This record gives calculated minimum direct gaps for 14 crystals that contain carbon. The calculations were run in FLEUR with WC. Before these calculations, all structures were relaxed with PBE. Unlike the other columns, the mean atomic mass came directly from the composition.

| crystal | structure | mean atomic mass (u) | minimum direct gap (eV) |
|---|---|---|---|
| VTlC2 | R3m | 69.8 | 0.618 |
| SnC | zinc blende | 65.4 | 0.546 |
| SnC | P6_3mc | 65.4 | 0.657 |
| HfSiC2 | P6_3mc | 57.6 | 1.012 |
| HfSiC2 | P3m1 | 57.6 | 1.166 |
| SiSn3C4 | P-43m | 54.0 | 1.646 |
| Si2PbC3 | Imm2 | 49.9 | 0.742 |
| Ga2CS | R3m | 45.9 | 1.063 |
| ZrSiC2 | P3m1 | 35.8 | 1.175 |
| Si5PbC6 | P31m | 35.0 | 2.474 |
| Si4SnC5 | P3m1 | 29.1 | 2.155 |
| Si5SnC6 | P3m1 | 27.6 | 2.393 |
| VAlC2 | R3m | 25.5 | 1.441 |
| Si3CO8 | Cmmm | 18.7 | 1.962 |

A larger minimum direct gap mostly went together with a lower mean atomic mass. Si5PbC6 and VAlC2 went against this trend. Si5PbC6 had the larger minimum direct gap of the two (2.474 eV against 1.441 eV), yet its mean atomic mass was higher: 35.0 u against 25.5 u. Another departure from the tendency was recorded for HfSiC2 (P3m1) against Si2PbC3. Although HfSiC2 (P3m1) had the larger minimum direct gap of the two (1.166 eV versus 0.742 eV), its mean atomic mass was higher than that of Si2PbC3 (57.6 u versus 49.9 u).